Listed below are the Poisson's ratio and heat capacity at 300 K of 8 crystals of two elements, as calculated in UPET with PET-OMAD-S.

```
crystal    structure  Poisson's ratio  isobaric heat capacity at 300 K (J/(K·mol of atoms))
ZrB        rock salt             0.25                                                    20
Si3Sn           P3m1             0.28                                                    21
ScS        rock salt             0.27                                                    23
GaMo3          Pm-3n             0.27                                                    23
HfW2     cubic Laves             0.33                                                    24
ScBi       rock salt             0.25                                                    25
Sr2Ge           Pnma             0.20                                                    25
Au2Bi    cubic Laves             0.40                                                    26
```

No clear connection between the Poisson's ratio and the heat capacity at 300 K can be discerned in these data. Of the crystals in the table, Au2Bi has the highest Poisson's ratio (0.40) and Sr2Ge the lowest (0.20).